Densities of states near the Fermi level across crystals of space group R-3m

Below are 17 crystals of space group R-3m with their densities of states near the Fermi level, calculated with r2SCAN+rVV10 using VASP 6.6.1. All structures had been relaxed with rev-vdW-DF2 before these calculations. The mean atomic mass is not a calculated result. It follows from the formula.

| crystal | mean atomic mass (u) | DOS within 0.2 eV of the Fermi level (states/eV per atom) |
|---|---|---|
| InPbTe | 150 | 0.19 |
| InPbSe | 134 | 0.40 |
| In2SnTe4 | 123 | 0.28 |
| GeSb2Te4 | 118 | 0.30 |
| GeBi2Te2S2 | 116 | 0.04 |
| Zr3Te4 | 112 | 0.72 |
| Sc2SnTe4 | 103 | 0.78 |
| Ga4Te5Se | 100 | 0.33 |
| Mn3Te4 | 96 | 0.49 |
| Ba2N | 96 | 0.56 |
| Ga2TeSe2 | 85 | 0.27 |
| Ga2GeSe4 | 75 | 0.17 |
| GeSb2S4 | 63 | 0.37 |
| Sr2N | 63 | 0.30 |
| Zn4P3 | 51 | 0.44 |
| Ga2GeS4 | 49 | 0.13 |
| Ca2N | 31 | 0.27 |

In this set, the density of states near the Fermi level and the mean atomic mass seem to vary independently of each other. Of all entries, Sc2SnTe4 has the highest density of states near the Fermi level (0.78 states/eV per atom) and GeBi2Te2S2 the lowest density of states near the Fermi level (0.04 states/eV per atom).